We calculated the mean nearest-neighbour distance, bulk modulus, transverse speed of sound and longitudinal speed of sound of 12 crystals that contain aluminium with PET-MAD-S 1.6, using UPET, and collect the values below.

| crystal | mean nearest-neighbour distance (Å) | bulk modulus (GPa) | transverse speed of sound (km/s) | longitudinal speed of sound (km/s) |
|---|---|---|---|---|
| Sc2AlN3 (Immm) | 2.114 | 211.28 | 6.299 | 10.13 |
| TiAlN2 (R3m) | 1.920 | 195.01 | 5.215 | 9.37 |
| Nb2AlN3 (C2/m) | 2.081 | 268.91 | 4.527 | 8.08 |
| Al2WSnO8 (Cm) | 1.835 | 172.78 | 3.548 | 6.87 |
| Y2ScAlGaN5 (Cm) | 2.109 | 171.73 | 3.355 | 6.82 |
| AlGaInP3 (Cm) | 2.390 | 73.74 | 3.293 | 5.83 |
| Al2Se3 (R-3c) | 2.527 | 82.92 | 2.981 | 5.43 |
| ZnAlInS4 (R3m) | 2.394 | 80.55 | 2.530 | 5.41 |
| Al6Sb3As2P (Cm) | 2.495 | 59.55 | 2.947 | 5.21 |
| Al2SbAs (Pmn2_1) | 2.517 | 57.88 | 2.896 | 5.07 |
| Al2GaInSbAsP2 (Pm) | 2.458 | 63.41 | 2.822 | 5.06 |
| GaAlSb2 (P-4m2) | 2.668 | 49.95 | 2.360 | 4.22 |

- Crystals with a higher longitudinal speed of sound mostly have a smaller mean nearest-neighbour distance.
- An exception appears between Sc2AlN3 (longitudinal speed of sound 10.13 km/s, mean nearest-neighbour distance 2.114 Å) and Al2WSnO8 (longitudinal speed of sound 6.87 km/s, mean nearest-neighbour distance 1.835 Å). The longitudinal speed of sound is higher for Sc2AlN3, but its mean nearest-neighbour distance is larger.
- The mean nearest-neighbour distance spans from 1.835 Å for Al2WSnO8 to 2.668 Å for GaAlSb2.